### Work function and density of states near the Fermi level of sheets that contain sulfur

The table lists the work function and density of states near the Fermi level of 13 sheets that contain sulfur, which we calculate with LDA in SIESTA. A relaxation with PBE+D3(BJ) provides the crystal structures used here.

| crystal | form | work function (eV) | DOS within 0.2 eV of the Fermi level (states/eV per atom) |
|---|---|---|---|
| NbS2 | 3 layers | 6.33 | 0.86 |
| TaS2 | turned 180°, S over a hollow | 6.27 | 0.75 |
| NbWSe3S | single layer | 5.88 | 0.67 |
| TaMoS4 | 2 layers | 6.10 | 0.45 |
| NbMo2S6 | single layer | 6.12 | 0.44 |
| VSnS4 | 3 layers | 6.20 | 0.44 |
| NbW2Se3S3 | 2 layers | 5.77 | 0.40 |
| ZrTaS4 | 2 layers | 5.42 | 0.37 |
| ZrTaSnS6 | 2 layers | 5.87 | 0.24 |
| HfTeS | 5 layers | 5.05 | 0.23 |
| TiS2 | 4 layers | 6.09 | 0.19 |
| Ta2PdS6 | single layer | 5.70 | 0.16 |
| Ta2PdSe3S3 | 2 layers | 5.49 | 0.15 |

The density of states near the Fermi level and the work function follow a common tendency, with a higher density of states near the Fermi level generally going with a larger work function. NbW2Se3S3 departs from this trend: its density of states near the Fermi level is higher than that of TiS2 (0.40 states/eV per atom against 0.19 states/eV per atom), yet its work function is smaller (5.77 eV against 6.09 eV). The density of states near the Fermi level ranges from 0.15 states/eV per atom for Ta2PdSe3S3 to 0.86 states/eV per atom for NbS2. For the 4 crystals that contain niobium, we find a mean density of states near the Fermi level of 0.59 states/eV per atom. The remaining crystals average 0.33 states/eV per atom.